**Maximum shift of a host atom and defect formation energy across a set of silicon vacancies**

Using MACE-MPA-0 calculations run in MACE 0.3.16, the maximum shift of a host atom and defect formation energy were determined for 19 silicon vacancies. The results are shown below.

```json
[
  {"crystal": "ZrSi3O8", "crystal structure": "Cmmm", "defect": "Si vacancy (site 2 of 2), cell of 23 atoms", "max. shift of a host atom (Å)": 0.23, "defect formation energy (eV)": 11.1},
  {"crystal": "CoNi3Si8", "crystal structure": "Cmmm", "defect": "Si vacancy (next to 2 Co, 2 Ni and 6 Si), cell of 23 atoms", "max. shift of a host atom (Å)": 0.09, "defect formation energy (eV)": 1.2},
  {"crystal": "Co3NiSi4", "crystal structure": "R3", "defect": "Si vacancy (next to 6 Co, 1 Ni and 6 Si), cell of 31 atoms", "max. shift of a host atom (Å)": 0.12, "defect formation energy (eV)": 1.5},
  {"crystal": "Si2Ge3", "crystal structure": "R3m", "defect": "Si vacancy (site 3 of 4), cell of 29 atoms", "max. shift of a host atom (Å)": 1.90, "defect formation energy (eV)": 2.6},
  {"crystal": "SiGe4", "crystal structure": "C2/m", "defect": "Si vacancy, cell of 29 atoms", "max. shift of a host atom (Å)": 0.38, "defect formation energy (eV)": 1.8},
  {"crystal": "TaSi2", "crystal structure": "P6_222", "defect": "Si vacancy, cell of 26 atoms", "max. shift of a host atom (Å)": 0.11, "defect formation energy (eV)": 1.1},
  {"crystal": "Ni6Pt2Si3Ge", "crystal structure": "Pm", "defect": "Si vacancy (site 2 of 3), cell of 23 atoms", "max. shift of a host atom (Å)": 0.17, "defect formation energy (eV)": 2.3},
  {"crystal": "W3MoSi7Ge", "crystal structure": "Amm2", "defect": "Si vacancy (next to 1 Mo, 5 Si and 4 W), cell of 23 atoms", "max. shift of a host atom (Å)": 0.08, "defect formation energy (eV)": 2.3},
  {"crystal": "MoSi2", "crystal structure": "P6_222", "defect": "Si vacancy, cell of 26 atoms", "max. shift of a host atom (Å)": 0.14, "defect formation energy (eV)": 1.4},
  {"crystal": "Si5Ge", "crystal structure": "Cm", "defect": "Si vacancy (site 4 of 10), cell of 35 atoms", "max. shift of a host atom (Å)": 0.39, "defect formation energy (eV)": 2.2},
  {"crystal": "Si3C", "crystal structure": "R-3m", "defect": "Si vacancy (next to 3 C), cell of 31 atoms", "max. shift of a host atom (Å)": 0.22, "defect formation energy (eV)": 3.3},
  {"crystal": "Si5Ge2", "crystal structure": "R3m", "defect": "Si vacancy (site 6 of 10), cell of 41 atoms", "max. shift of a host atom (Å)": 0.69, "defect formation energy (eV)": 2.1},
  {"crystal": "ZrPtSi2", "crystal structure": "Pmn2_1", "defect": "Si vacancy (next to 4 Pt, 3 Si and 3 Zr), cell of 31 atoms", "max. shift of a host atom (Å)": 0.18, "defect formation energy (eV)": 0.0},
  {"crystal": "Si3Ge2C5", "crystal structure": "R3m", "defect": "Si vacancy (site 1 of 3), cell of 39 atoms", "max. shift of a host atom (Å)": 0.10, "defect formation energy (eV)": 4.4},
  {"crystal": "TiSiO4", "crystal structure": "F-43m", "defect": "Si vacancy, cell of 23 atoms", "max. shift of a host atom (Å)": 0.11, "defect formation energy (eV)": 15.8},
  {"crystal": "Ti3TaSi4", "crystal structure": "Pmmm", "defect": "Si vacancy (site 2 of 2), cell of 31 atoms", "max. shift of a host atom (Å)": 0.16, "defect formation energy (eV)": 1.9},
  {"crystal": "NiPtIr2Si4", "crystal structure": "Pm", "defect": "Si vacancy (site 3 of 4), cell of 31 atoms", "max. shift of a host atom (Å)": 0.15, "defect formation energy (eV)": 2.3},
  {"crystal": "PtSi", "crystal structure": "Pnma", "defect": "Si vacancy, cell of 31 atoms", "max. shift of a host atom (Å)": 0.15, "defect formation energy (eV)": 0.9},
  {"crystal": "Si2GeC", "crystal structure": "P3m1", "defect": "Si vacancy (site 2 of 4), cell of 31 atoms", "max. shift of a host atom (Å)": 0.44, "defect formation energy (eV)": 0.0}
]
```

Here the maximum shift of a host atom varies without any evident dependence on the defect formation energy. Only neutral defects are treated, and their energies are taken relative to the pure elements with which atoms are exchanged.